# Computed density of states near the Fermi level and Fermi velocity for a set of crystals of the CsCl type

For 12 crystals of the CsCl type, the density of states near the Fermi level and Fermi velocity were calculated with WC, using FLEUR MaX-R8.1, and are listed below. The geometries had been relaxed with PBE before the present calculations. Unlike the other columns, the mean atomic mass comes directly from the formula.

```
crystal  mean atomic mass (u)  DOS within 0.2 eV of the Fermi level (states/eV per atom)  mean Fermi velocity (×10⁵ m/s)
FeNi                    57.27                                                       1.62                           2.648
NiPd                    82.56                                                       1.53                           2.689
FePd                    81.13                                                       1.47                           2.782
TiPt                   121.47                                                       1.46                           3.811
FePt                   125.46                                                       1.40                           3.118
SrMg                    55.96                                                       0.90                           4.664
InIr                   153.52                                                       0.62                           3.113
InSn                   116.76                                                       0.55                          12.600
LuAu                   185.97                                                       0.49                           7.061
LiPb                   107.07                                                       0.36                          13.566
LiHg                   103.77                                                       0.31                          11.630
ZrOs                   140.73                                                       0.20                           9.112
```

Crystals with a higher density of states near the Fermi level tend to have a lower Fermi velocity. TiPt and InIr depart from this tendency. The density of states near the Fermi level of TiPt is higher (1.46 states/eV per atom against 0.62 states/eV per atom), but its Fermi velocity is higher (3.811 ×10⁵ m/s against 3.113 ×10⁵ m/s). The series FeNi 2.648 ×10⁵ m/s, FePd 2.782 ×10⁵ m/s, FePt 3.118 ×10⁵ m/s varies a single element down its group. Each step raises the Fermi velocity.